Defect formation energy, outward shift of the neighbours, maximum shift of a host atom and gap between filled and empty levels of point defects in crystals that contain carbon

The following table gives calculated values for the defect formation energy, outward shift of the neighbours, maximum shift of a host atom and gap between filled and empty levels of 9 point defects in crystals that contain carbon. All values come from PBEsol calculations performed in GPAW 26.7.0.

```
crystal    crystal structure                                            defect  defect formation energy (eV)  mean outward shift of neighbours (Å)  max. shift of a host atom (Å)  gap between filled and empty levels (eV)
SiC                   P6_3mc  C-on-Si antisite (site 1 of 3), cell of 48 atoms                          3.26                                -0.196                          0.231                                     1.381
GeSiC2                   R3m                C-on-Si antisite, cell of 28 atoms                          3.84                                -0.229                          0.237                                     1.290
Si2GeSnC4                 Pm               Ge-on-Sn antisite, cell of 32 atoms                         -1.36                                -0.121                          0.126                                     1.047
GeC                    P-6m2                C-on-Ge antisite, cell of 36 atoms                          1.26                                -0.291                          0.291                                     0.304
Si7Sn2C                   Cm  C-on-Sn antisite (site 1 of 2), cell of 30 atoms                          0.87                                -0.530                          0.575                                     0.049
Ga2CS                    R3m                 S-on-C antisite, cell of 28 atoms                         -0.69                                 0.356                          0.398                                     0.000
Si9Ge2C                 P3m1        Si vacancy (site 8 of 9), cell of 47 atoms                          1.71                                 0.237                          0.486                                     0.000
Si2PbC3               P6_3mc        C vacancy (next to 4 Si), cell of 35 atoms                          3.34                                 0.014                          0.243                                     0.000
TiSiC2                   R3m                      Ti vacancy, cell of 27 atoms                          7.72                                 0.031                          0.205                                     0.000
```

As a rule, those crystals whose gap between filled and empty levels is larger have an outward shift of the neighbours that is smaller. Not every pair follows the trend. The C-on-Si antisite in SiC, whose gap between filled and empty levels is larger than that of the C-on-Sn antisite in Si7Sn2C (1.381 eV versus 0.049 eV), has an outward shift of the neighbours of -0.196 Å, which is larger than the -0.530 Å found for the C-on-Sn antisite in Si7Sn2C.

All defects considered are neutral, with energies given for atoms exchanged with the pure elements.